**Calculated mean nearest-neighbour distance and net spin moment per atom for sheets that contain tellurium**

The table below lists the mean nearest-neighbour distance and net spin moment per atom of 18 sheets that contain tellurium, all calculated with PBEsol in VASP.

| crystal | mean nearest-neighbour distance (Å) | net moment per atom (μB) |
|---|---|---|
| Mn4TeSe3 | 2.365 | 0.687 |
| Fe2TeSe | 2.400 | 0.911 |
| VTeS | 2.446 | 0.234 |
| V2TeSe2 | 2.517 | 0.481 |
| CrSiTe3 | 2.519 | 0.600 |
| Mn2AsPTe6 | 2.525 | 0.391 |
| FeTe | 2.528 | 0.918 |
| ZrMnPTe2 | 2.539 | 0.328 |
| Ti3WTe6S2 | 2.552 | 0.065 |
| VSbTe2Se2 | 2.608 | 0.181 |
| Cr2GeSnTe6 | 2.659 | 0.600 |
| VSbTe4 | 2.725 | 0.172 |
| CoBiSbTe4 | 2.825 | 0.146 |
| FeBiSbTe4 | 2.893 | 0.545 |
| TiBi3Te6 | 2.918 | 0.100 |
| MnBiSbTe4 | 2.934 | 0.714 |
| MnBi2Te4 | 2.957 | 0.714 |
| LaNdTe6 | 3.138 | 0.381 |

FeTe has the largest net spin moment per atom in the table at 0.918 μB, and Ti3WTe6S2 the smallest at 0.065 μB. I don't see any clear relation between mean nearest-neighbour distance and net spin moment per atom in this table. A similar mean nearest-neighbour distance doesn't mean a similar net spin moment per atom. Mn2AsPTe6 has 2.525 Å and FeTe has 2.528 Å, but their net spin moment per atom comes out at 0.391 μB and 0.918 μB. For the 3 crystals that contain iron, the net spin moment per atom averages 0.791 μB. The others average 0.386 μB.